**Computed elastic constant C12 and longitudinal speed of sound for crystals that contain tin**

This table brings together 10 crystals that contain tin and their elastic constant C12 and longitudinal speed of sound. The numbers come from AM05 calculations run in SIESTA.

```
crystal           structure  C12 (GPa)  longitudinal speed of sound (km/s)
NaSn3            Cu3Au type         33                                 3.0
Mg2Sn          antifluorite         27                                 4.8
SnTe              rock salt          2                                 3.7
BaSnO3                  R-3         96                                 4.8
FeRu2Sn             Heusler        173                                 5.7
Ba3SnO                Pm-3m         23                                 3.7
SrSnO3     cubic perovskite         70                                 6.8
SnSb              rock salt         18                                 3.8
Ba2ZrSnO6            P4/mmm         73                                 6.4
Sn5Te4S              I4/mmm         55                                 3.8
```

A higher longitudinal speed of sound mostly goes with a higher elastic constant C12 here, although the trend is not strict. SnSb goes against this: its longitudinal speed of sound is higher than that of NaSn3 (3.8 km/s against 3.0 km/s), yet its elastic constant C12 is lower (18 GPa against 33 GPa). Mg2Sn is a further exception. Its longitudinal speed of sound is higher than that of Sn5Te4S (4.8 km/s against 3.8 km/s), yet its elastic constant C12 is lower than that of Sn5Te4S (27 GPa against 55 GPa). The elastic constant C12 ranges from 2 GPa for SnTe up to 173 GPa for FeRu2Sn.